Crystals of two elements: density, mean nearest-neighbour distance, Fermi velocity and density of states near the Fermi level

I ran LDA+SOC calculations in VASP for 12 crystals of two elements. The table gives their density, mean nearest-neighbour distance, Fermi velocity and density of states near the Fermi level.

```
crystal	structure	density (g/cm³)	mean nearest-neighbour distance (Å)	mean Fermi velocity (×10⁵ m/s)	DOS within 0.2 eV of the Fermi level (states/eV per atom)
AlRu	CsCl type	8.2	2.5641	5.76	0.745
TiRu	CsCl type	8.9	2.6186	7.03	0.269
RhRu	WC type	12.9	2.6281	4.75	1.042
IrRu	WC type	18.0	2.6517	5.41	0.882
PtRu	WC type	17.6	2.6833	3.64	1.273
TaRu	CsCl type	15.4	2.7050	3.33	1.436
NbRu	CsCl type	10.5	2.7119	3.28	1.532
MgPd3	Cu3Au type	9.8	2.7359	3.35	0.929
AuSn2	R-3m	10.0	2.7592	9.81	0.384
ScPd3	Cu3Au type	10.1	2.7628	3.73	0.635
LaPd3	Cu3Au type	10.9	2.9094	7.50	0.236
AlSb	R-3m	5.6	3.0810	13.12	0.529
```

The density of states near the Fermi level ranges from 0.236 states/eV per atom for LaPd3 to 1.532 states/eV per atom for NbRu. Crystals with a higher density of states near the Fermi level mostly have a lower Fermi velocity. It is a tendency, not a strict rule. Compare IrRu with ScPd3. IrRu has the higher density of states near the Fermi level of the two, 0.882 states/eV per atom against 0.635 states/eV per atom. Its Fermi velocity is still higher, 5.41 ×10⁵ m/s against 3.73 ×10⁵ m/s. The mean density of states near the Fermi level is 1.026 states/eV per atom for the 7 crystals that contain ruthenium. It is 0.543 states/eV per atom for all others.